Calculated shear modulus, formation energy, density and volume per atom are given here for 12 crystals of space group R3m that contain arsenic. The method is MACE-MPA-0, and the program is MACE 0.3.16.

| crystal | shear modulus (GPa) | formation energy (eV/atom) | density (g/cm³) | volume per atom (Å³) |
|---|---|---|---|---|
| Al3GaIn3As7 | 25.16 | −0.3327 | 4.66 | 25.96 |
| ZnSnAsP | 22.32 | −0.1708 | 4.83 | 24.91 |
| Al3Ga2As3P2 | 38.26 | −0.4683 | 3.77 | 22.36 |
| In4CdAs4Se | 18.72 | −0.3183 | 5.29 | 29.85 |
| Al6GaAs6P | 36.45 | −0.4808 | 3.67 | 23.02 |
| Al3Ga2Sb4As | 26.01 | −0.2022 | 4.56 | 28.50 |
| Al4As3P | 36.91 | −0.5139 | 3.33 | 22.66 |
| Al2SbAs | 27.75 | −0.2919 | 3.95 | 26.35 |
| Al4InSb4As | 22.76 | −0.1795 | 4.40 | 29.63 |
| Ga5SbAs4 | 28.36 | −0.2917 | 5.15 | 24.83 |
| Al4GaAs4P | 36.37 | −0.4738 | 3.69 | 22.89 |
| Al5SbAs4 | 31.55 | −0.4014 | 3.78 | 24.45 |

A higher shear modulus mostly goes with a smaller volume per atom. This is a tendency, not a strict rule. The tendency fails for Al3Ga2Sb4As and ZnSnAsP. The shear modulus is 26.01 GPa for Al3Ga2Sb4As and 22.32 GPa for ZnSnAsP. The volume per atom is 28.50 Å³ for Al3Ga2Sb4As and 24.91 Å³ for ZnSnAsP, so that of Al3Ga2Sb4As is larger. The shear modulus ranges from 18.72 GPa for In4CdAs4Se to 38.26 GPa for Al3Ga2As3P2.